## Band gaps of crystals that contain phosphorus

For 8 crystals that contain phosphorus, the band gaps were calculated with LDA in CP2K. The results are listed in the table below. The structures were not relaxed with the method used here but were obtained earlier with PBEsol. The mean atomic mass is not a calculated result. It follows directly from the chemical formula.

| crystal | structure | band gap (eV) | mean atomic mass (u) |
|---|---|---|---|
| AlGa2P3 | Cm | 1.48 | 43 |
| Ca3AsPO8 | R3m | 4.26 | 27 |
| YNi2P2 | I4/mmm | 0.00 | 54 |
| AlIn4Sb2P3 | R3m | 0.00 | 82 |
| V3P2Se3 | P-62m | 0.00 | 56 |
| AlBSbP | R3m | 0.74 | 48 |
| Al2B3P5 | Cm | 0.48 | 24 |
| InBP2 | R3m | 0.00 | 47 |

Crystals with a larger band gap tend to have a lower mean atomic mass. Compare AlGa2P3 (band gap 1.48 eV, mean atomic mass 43 u) with Al2B3P5 (band gap 0.48 eV, mean atomic mass 24 u). The band gap is larger for AlGa2P3, but the mean atomic mass is higher, contrary to the tendency.